This table holds 8 crystals that contain oxygen. The mean nearest-neighbour distance and band gap shown for each were calculated with PBEsol in VASP.

| crystal | structure | mean nearest-neighbour distance (Å) | band gap (eV) |
|---|---|---|---|
| Hf2CdCuO6 | R3 | 2.056 | 0.00 |
| CdCo3O4 | Cm | 1.947 | 0.00 |
| EuZrCl2O2 | P4mm | 2.425 | 0.00 |
| LiCuIr2O6 | R3 | 1.891 | 0.00 |
| KSbO3 | Pnma | 2.134 | 0.15 |
| MgCd5O6 | P31m | 2.101 | 0.17 |
| Ca2Mn3O8 | C2/m | 1.935 | 0.82 |
| YScO3 | C2/m | 2.086 | 3.80 |

In this table, band gap and mean nearest-neighbour distance are not related in any clear way. These results do not show that every crystal here can be made, and a few exist only on paper.